Calculations with PET-OMat-S in UPET were carried out for 8 crystals that contain germanium. The table gives the resulting maximum zone-centre phonon frequency without LO shift and estimated Vickers hardness.

```
crystal           max. phonon at Γ, no LO shift (cm⁻¹)  estimated Vickers hardness (GPa)
Ge7Sn3 (R3m)                                    253.51                               4.1
Si4GeC5 (I-4)                                   825.85                              26.2
Ge5Sn2C (R3m)                                   561.93                               5.6
Si3Ge2SnN8 (C2)                                 921.70                              15.8
Si6Ge3C (Cm)                                    613.87                               9.3
Si7Ge3Sn4 (Imm2)                                430.26                               5.5
SiGeSn2 (P-4m2)                                 321.52                               4.7
Si4GeSn (P3m1)                                  471.78                               6.9
```

- Of the crystals in the table, Si3Ge2SnN8 has the highest maximum zone-centre phonon frequency without LO shift at 921.70 cm⁻¹, and Ge7Sn3 the lowest at 253.51 cm⁻¹.
- There is a general tendency for the estimated Vickers hardness to be higher in crystals with a higher maximum zone-centre phonon frequency without LO shift.
- The tendency does not hold for Ge5Sn2C and Si4GeSn: with 561.93 cm⁻¹ the maximum zone-centre phonon frequency without LO shift of Ge5Sn2C is higher than the 471.78 cm⁻¹ of Si4GeSn, while the estimated Vickers hardness of Ge5Sn2C, 5.6 GPa, is lower than that of Si4GeSn, 6.9 GPa.